Computed volume per atom, density and formation energy, crystals of two elements

Here we list 9 crystals of two elements together with their volume per atom, density and formation energy. The values are results of SevenNet-l3i5 calculations that we run in SevenNet. The formula gives the mean atomic mass, so no calculation enters it.

\begin{tabular}{lrrrrr}
\hline
crystal & structure & mean atomic mass (u) & volume per atom (Å³) & density (g/cm³) & formation energy (eV/atom) \\
\hline
AgW & Pmma & 145.9 & 16.559 & 14.63 & 0.6877 \\
MnAu2 & I4/mmm & 149.6 & 17.041 & 14.58 & -0.1371 \\
ZrTe & NiAs type & 109.4 & 24.179 & 7.51 & -0.8452 \\
NiAs2 & Pa-3 & 69.5 & 16.155 & 7.14 & -0.2648 \\
Sb3N5 & Cmcm & 54.4 & 14.099 & 6.41 & 0.6212 \\
GeO2 & Pbcn & 34.9 & 9.505 & 6.09 & -1.5681 \\
MnSb & zinc blende & 88.3 & 29.704 & 4.94 & 0.3887 \\
TiB & Pnma & 29.3 & 10.651 & 4.57 & -0.8670 \\
CaF2 & fluorite & 26.0 & 13.952 & 3.10 & -3.9712 \\
\hline
\end{tabular}

The table places AgW at one end of the formation energy range, with 0.6877 eV/atom, and CaF2 at the other, with -3.9712 eV/atom. Crystals with a higher formation energy mostly have a higher mean atomic mass as well. Compare Sb3N5 with ZrTe: Sb3N5 has the higher formation energy, 0.6212 eV/atom against -0.8452 eV/atom, while its mean atomic mass of 54.4 u is lower than the 109.4 u of ZrTe.